## Computed volume per atom, formation energy and density across crystals that contain phosphorus

Calculations with rVV10 in the unnamed code give the volume per atom, formation energy and density shown here. The set holds 9 crystals that contain phosphorus.

```
crystal        volume per atom (Å³)  formation energy (eV/atom)  density (g/cm³)
AlB2PN2 (Cm)                   13.7                     -0.5867             2.17
ScB3P4 (Amm2)                  17.6                      0.2013             2.38
AlBP2 (P-3m1)                  14.3                      0.1470             2.90
MnPS3 (C2/m)                   20.9                     -0.4662             2.90
AgBP2S6 (C2)                   21.1                     -0.2016             2.93
B3SbP4 (Amm2)                  19.4                      0.5715             2.97
GaBPN (Amm2)                   16.3                      0.1922             3.19
As3PSe6 (Pm)                   24.5                     -0.0729             4.95
As3PTe6 (Pm)                   29.6                      0.0447             5.73
```

Compare the two ends. As3PTe6 shows the highest density, 5.73 g/cm³. AlB2PN2 shows the lowest density, 2.17 g/cm³. Look at density and volume per atom side by side. A higher density usually comes with a larger volume per atom. Take GaBPN and MnPS3. GaBPN has the higher density, 3.19 g/cm³ against 2.90 g/cm³. But its volume per atom is smaller, 16.3 Å³ against 20.9 Å³. To find the density, divide the mean atomic mass by the volume per atom. Taking mass in u and volume in Å³, a factor of 1.6605 converts the result to g/cm³. A similar density does not mean a similar volume per atom. AlBP2 and AgBP2S6 show this: 2.90 g/cm³ and 2.93 g/cm³, but 14.3 Å³ and 21.1 Å³. Group the crystals by whether they contain boron. There are 6 that do, with a mean density of 2.76 g/cm³. The others have a mean of 4.53 g/cm³. These results say nothing about whether the crystals can all be made. Some are known only on paper.